### Values of density of states near the Fermi level, mean nearest-neighbour distance, work function and surface energy for films with (110) faces

This table covers 10 films with (110) faces. For each crystal it gives density of states near the Fermi level, mean nearest-neighbour distance, work function and surface energy, as calculated with LDA in the unnamed plane-wave code.

| crystal | crystal structure | film | DOS within 0.2 eV of the Fermi level (states/eV per atom) | mean nearest-neighbour distance (Å) | work function (eV) | surface energy (J/m²) |
|---|---|---|---|---|---|---|
| Au(110) | fcc | 22.9 Å | 0.31 | 2.8214 | 5.376 | 1.465 |
| RuSi(110) | CsCl type | 6.1 Å | 0.53 | 2.4675 | 5.209 | 2.084 |
| FeSi(110) | CsCl type | 13.5 Å | 0.39 | 2.3087 | 5.208 | 2.094 |
| Al2CoNi(110) | P4/mmm | 9.9 Å | 0.56 | 2.3920 | 5.022 | 2.137 |
| NiPtSi2(110) | Pmc2_1 | 8.8 Å | 0.36 | 2.2782 | 4.965 | 1.674 |
| Ti2InAg(110) | P4mm | 7.0 Å | 1.45 | 2.7272 | 4.418 | 1.513 |
| Ti2Ag(110) | I4/mmm | 4.0 Å | 1.48 | 2.6425 | 4.120 | 2.021 |
| Ta2Nb4C3(110) | C2/m | 11.9 Å | 0.56 | 2.1198 | 3.888 | 3.396 |
| ThS(110) | rock salt | 10.0 Å | 0.96 | 2.7804 | 3.282 | 1.573 |
| LaNiSi(110) | I4_1md | 4.4 Å | 0.88 | 2.3601 | 3.200 | 1.362 |

Where the work function is larger, the density of states near the Fermi level is usually lower. The tendency fails for Ti2Ag(110) and LaNiSi(110). The work function is 4.120 eV for Ti2Ag(110) and 3.200 eV for LaNiSi(110). The density of states near the Fermi level is 1.48 states/eV per atom for Ti2Ag(110) and 0.88 states/eV per atom for LaNiSi(110), so that of Ti2Ag(110) is higher. Of the crystals in the table, Au(110) has the largest work function, at 5.376 eV. The smallest work function belongs to LaNiSi(110), at 3.200 eV.